## Computed surface energy and mean nearest-neighbour distance of films with (100) faces

Here we gather the calculated surface energy and mean nearest-neighbour distance of 8 films with (100) faces. Every value was obtained with PET-OMat-S using UPET 0.3.1.

| crystal | crystal structure | film | surface energy (J/m²) | mean nearest-neighbour distance (Å) |
|---|---|---|---|---|
| WMoSi2Ge2(100) | C2/m | 12.0 Å | 1.622 | 2.61 |
| ThNi(100) | Pnma | 20.8 Å | 1.386 | 2.75 |
| ZrFe2Si2(100) | I4/mmm | 5.7 Å | 2.493 | 2.37 |
| SrSi(100) | Cmcm | 7.2 Å | 0.776 | 2.85 |
| ZnSiN2(100) | Pna2_1 | 13.2 Å | 1.850 | 1.79 |
| TaAs2(100) | C2/m | 12.3 Å | 1.235 | 2.63 |
| FeNi(100) | C2/m | 4.1 Å | 2.034 | 2.44 |
| ZrGe(100) | NiAs type | 9.4 Å | 1.402 | 2.72 |

The table suggests that the mean nearest-neighbour distance runs against the surface energy, so that a higher surface energy generally goes along with a smaller mean nearest-neighbour distance. A counterexample is provided by ThNi(100), whose surface energy of 1.386 J/m² is higher than the 1.235 J/m² of TaAs2(100), while its mean nearest-neighbour distance (2.75 Å) is nevertheless larger than the 2.63 Å of TaAs2(100).